### Table of calculated maximum atomic spin moment and degree of spin polarisation near the Fermi level for crystals of space group I4mm

The table below lists the maximum atomic spin moment and degree of spin polarisation near the Fermi level of 6 crystals of space group I4mm, calculated at the WC level with GPAW. Structural relaxation preceded these calculations and was done with PBEsol. The column of mean atomic masses is derived from the formulas and is not a result of the calculations.

```
crystal     max. spin moment of an atom (μB)  degree of spin polarisation (%)  mean atomic mass (u)
CoNiRu                                   0.8                              3.7                  72.9
Al4CoNiPd2                               0.4                              8.2                  54.8
ZrHfCrN3                                 2.4                              6.0                  60.6
Al4CoNiPt2                               0.5                             10.4                  77.0
HfTiCrN3                                 2.1                             11.2                  53.4
HfCrAlN3                                 2.2                             42.0                  49.9
```

Among the crystals in the table, HfCrAlN3 has the highest degree of spin polarisation near the Fermi level (42.0 %), whereas CoNiRu has the lowest (3.7 %). Across the table, the mean atomic mass generally runs opposite to the degree of spin polarisation near the Fermi level: where the degree of spin polarisation near the Fermi level is higher, the mean atomic mass is usually lower. For Al4CoNiPt2 and ZrHfCrN3 the tendency does not hold. With 10.4 %, the degree of spin polarisation near the Fermi level of Al4CoNiPt2 is higher than the 6.0 % of ZrHfCrN3, yet its mean atomic mass, 77.0 u, is higher than 60.6 u. For the 3 crystals that contain aluminium, the mean degree of spin polarisation near the Fermi level amounts to 20.2 %, whereas the other crystals have a mean of 7.0 %.